Table of minimum optical phonon frequency, transverse speed of sound and shear modulus: crystals of space group Cmcm

The table collects calculated minimum optical phonon frequency, transverse speed of sound and shear modulus for 15 crystals of space group Cmcm. The method was SevenNet-l3i5, and the program SevenNet 0.13.0.

```
crystal    min. optical phonon at Γ (cm⁻¹)  transverse speed of sound (km/s)  shear modulus (GPa)
ZnSi2O5                              96.01                             4.159                 73.2
Sb3N5                                94.54                             3.256                 68.0
ZnGe2O5                              92.51                             3.356                 60.7
CaHf2O5                              65.20                             2.846                 54.5
Hf2ZnO5                              30.88                             2.649                 53.6
FeCo3Ge                              61.62                             2.389                 50.3
LaRe2SiC                             78.30                             2.104                 48.9
LuRe2SiC                             41.59                             1.900                 45.6
Hf3Co2Ge3                            47.35                             1.969                 43.2
ThFeSe3                              43.93                             2.004                 34.1
LaTiGe2                              42.99                             2.060                 26.5
SrZnTeO                            −124.95                             2.021                 22.4
YAlGa                                69.09                             2.114                 21.9
ThZnSe3                             −76.77                             1.709                 21.4
InCuAu                               32.87                             1.081                 13.8
```

The highest transverse speed of sound in the table belongs to ZnSi2O5, at 4.159 km/s, and the lowest to InCuAu, at 1.081 km/s. There is a tendency for transverse speed of sound and shear modulus to go together: a higher transverse speed of sound generally comes with a higher shear modulus. Compare YAlGa with LuRe2SiC. The transverse speed of sound of YAlGa is 2.114 km/s, that of LuRe2SiC 1.900 km/s, and yet the shear modulus of YAlGa (21.9 GPa) is lower than that of LuRe2SiC (45.6 GPa). Dividing the table into the 5 crystals that contain oxygen and those that do not gives mean transverse speed of sound values of 3.006 km/s and 2.059 km/s respectively.

Readers should take any negative value among these phonon frequencies to be an imaginary frequency. Its presence means that this form of the structure is not stable.